**Table of crystals of space group R3: band gaps**

Calculated band gaps are given for 6 crystals of space group R3. The calculations were done with vdW-DF-C09 in SIESTA 5.4.2. Relaxation of the structures was done beforehand, with PBE. The column of mean atomic mass comes from the formula, not from the calculations.

| crystal | band gap (eV) | mean atomic mass (u) |
|---|---|---|
| Co3PdSi3Ge | 0.00 | 55 |
| TiFe2BiO6 | 0.00 | 46 |
| KLiNb2O6 | 2.52 | 33 |
| TiRu2BiO6 | 0.00 | 55 |
| Mg2SiSnO6 | 3.27 | 29 |
| NaLiNb2O6 | 3.12 | 31 |

When the crystals are compared, a larger band gap is usually matched by a lower mean atomic mass.